## Table of density of states near the Fermi level, work function and surface energy for films with (10-11) faces that contain copper

The following table gives the density of states near the Fermi level, work function and surface energy of 7 films with (10-11) faces that contain copper. The values are results of PBEsol calculations carried out in VASP.

\begin{tabular}{lrrrrr}
\hline
crystal & crystal structure & film & DOS within 0.2 eV of the Fermi level (states/eV per atom) & work function (eV) & surface energy (J/m²) \\
\hline
AlCu4(10-11) & R-3m & 4.5 Å & 0.33 & 4.43 & 1.5 \\
HfCu2P2(10-11) & P-3m1 & 8.6 Å & 0.44 & 5.27 & 1.8 \\
NiCu4(10-11) & R-3m & 4.3 Å & 0.59 & 4.71 & 2.0 \\
LaCu2(10-11) & P6/mmm & 10.5 Å & 0.80 & 2.65 & 1.0 \\
Cu3Pt2(10-11) & R-3m & 6.9 Å & 0.86 & 5.15 & 2.1 \\
Ni2Cu3(10-11) & R-3m & 4.3 Å & 1.10 & 4.83 & 2.3 \\
Co2Ni2Cu(10-11) & R-3m & 6.4 Å & 1.30 & 4.69 & 2.6 \\
\hline
\end{tabular}

Sorting the table by surface energy shows the density of states near the Fermi level increasing for the most part. An exception is HfCu2P2(10-11): its surface energy is higher than that of LaCu2(10-11) (1.8 J/m² against 1.0 J/m²), yet its density of states near the Fermi level is lower (0.44 states/eV per atom against 0.80 states/eV per atom).